Below you will find 19 crystals of space group F-43m, together with their density and volume per atom. These numbers were calculated using VASP 6.6.1 and PBE. The mean atomic mass is fixed by the formula alone, so it does not depend on the calculations.

```
crystal    mean atomic mass (u)  density (g/cm³)  volume per atom (Å³)
ZnO5                       24.2             4.47                  9.00
AlO2                       19.7             3.37                  9.70
CoGeF4                     34.6             5.00                 11.48
PdGeF4                     42.5             5.98                 11.80
Li2GaC6                    17.3             2.38                 12.06
Cu5Mo                      68.9             8.90                 12.86
KCaLaFeO6                  37.0             4.62                 13.30
PtIrSi4                    83.3             9.72                 14.23
AlP5                       30.3             3.31                 15.18
KZnF3                      32.3             3.15                 17.01
Ge5F                       63.7             5.57                 18.98
TaPSe4                     88.0             7.43                 19.67
Hf2H                      119.3             8.88                 22.31
AlSbSe4                    77.4             5.58                 23.05
Si4Cl                      29.6             2.01                 24.45
BaMo2                     109.7             7.43                 24.53
LaY4F                      85.6             4.11                 34.59
Pd3PtSe4                  103.8             4.33                 39.83
Tl2I5                     149.0             3.66                 67.61
```

Of the crystals in the table, Tl2I5 has the largest volume per atom, at 67.61 Å³, and ZnO5 has the smallest, at 9.00 Å³. In most cases, a crystal whose mean atomic mass is higher also has a larger volume per atom. Not every pair follows this. The volume per atom of Cu5Mo (12.86 Å³) is smaller than that of Si4Cl (24.45 Å³), even though Cu5Mo has a higher mean atomic mass, 68.9 u against 29.6 u. The same thing happens with PdGeF4 and AlP5. Although PdGeF4 has a higher mean atomic mass than AlP5 (42.5 u versus 30.3 u), its volume per atom is smaller (11.80 Å³ versus 15.18 Å³). The mean volume per atom is 10.67 Å³ for the 3 crystals that contain oxygen, and 23.10 Å³ for those that do not. Keep in mind that volumes from PBE tend to be a little larger than measured, which makes the densities slightly too low.